### Table of band gaps for crystals of four elements

15 crystals of four elements were calculated with AK13 in VASP. The table gives their band gaps. Geometry relaxation was done separately, with r2SCAN. The mean atomic mass is not a calculated result. It follows from the formula.

```
crystal               mean atomic mass (u)  band gap (eV)
Ga7Sb2As2P3 (R3m)                    69.60            0.3
AlGaIn2Sb4 (R3m)                    101.67            0.3
In4Cu4Se7S (Imm2)                    81.15            0.5
BeAu2SnS4 (I-4)                      81.24            0.8
AlGaIn2As4 (R3m)                     78.25            0.9
MgPbAsP (I2_12_12_1)                 84.35            0.9
AlGaIn2N4 (R3m)                      47.80            1.2
AlGaIn2P4 (R3m)                      56.28            1.8
Al4Cu4Se7S (Imm2)                    59.19            1.9
MgGeAsP (I2_12_12_1)                 50.71            2.2
AlGa2As2P (Imm2)                     57.87            2.2
Mg2SiGeP4 (I-4)                      34.15            2.3
MgSiAsP (I2_12_12_1)                 39.57            2.5
LiAl2AgO4 (P-6m2)                    29.10            2.9
SrAl2Ge2O8 (P-3)                     31.91            5.9
```

Crystals with a higher mean atomic mass mostly have a smaller band gap. The trend breaks for MgPbAsP and Ga7Sb2As2P3. Although the mean atomic mass of MgPbAsP is higher, at 84.35 u against 69.60 u, its band gap of 0.9 eV is larger than the 0.3 eV of Ga7Sb2As2P3. Averaged over the 3 crystals that contain germanium, the band gap is 3.5 eV. The remaining entries average 1.4 eV.

Whether every crystal here can actually be made is not settled by these calculations, and some are known only on paper.